## Computed Fermi velocities of crystals that contain silicon

This table covers 17 crystals that contain silicon. The columns give Fermi velocities, calculated with PBE using SIESTA. The crystal structures were relaxed beforehand with PBEsol. The formula of each crystal fixes its mean atomic mass. The calculations play no part in it.

| crystal | mean Fermi velocity (×10⁵ m/s) | mean atomic mass (u) |
|---|---|---|
| Ni3Si (Cu3Au type) | 1.66 | 51.04 |
| VMn2Si (Heusler) | 2.57 | 47.23 |
| CoRuSi2 (P4mm) | 2.68 | 54.04 |
| LaMnSi2 (P4/mmm) | 3.01 | 62.50 |
| Ti2SiGe (P-6m2) | 3.11 | 49.11 |
| CdSiTeC (P3m1) | 3.28 | 70.03 |
| TaSiC2 (P3m1) | 3.35 | 58.26 |
| CoPtSi2 (P4mm) | 3.47 | 77.55 |
| CoPdSi2 (P4mm) | 3.61 | 55.38 |
| TaSiC2 (R3m) | 3.77 | 58.26 |
| HfMoSi (P3m1) | 4.13 | 100.84 |
| TiPdSi2 (Pmmm) | 4.58 | 52.61 |
| VSi2 (I4/mmm) | 5.10 | 35.70 |
| BaSi2 (P6/mmm) | 5.57 | 64.50 |
| SiPbAs2 (P3m1) | 6.43 | 96.28 |
| SiPbBi2 (P3m1) | 7.07 | 163.31 |
| MgSi2 (R-3m) | 7.98 | 26.82 |

For the Fermi velocity, Ni3Si marks the low end of the table and MgSi2 the high end. No clear pattern links the mean atomic mass to the Fermi velocity in this set.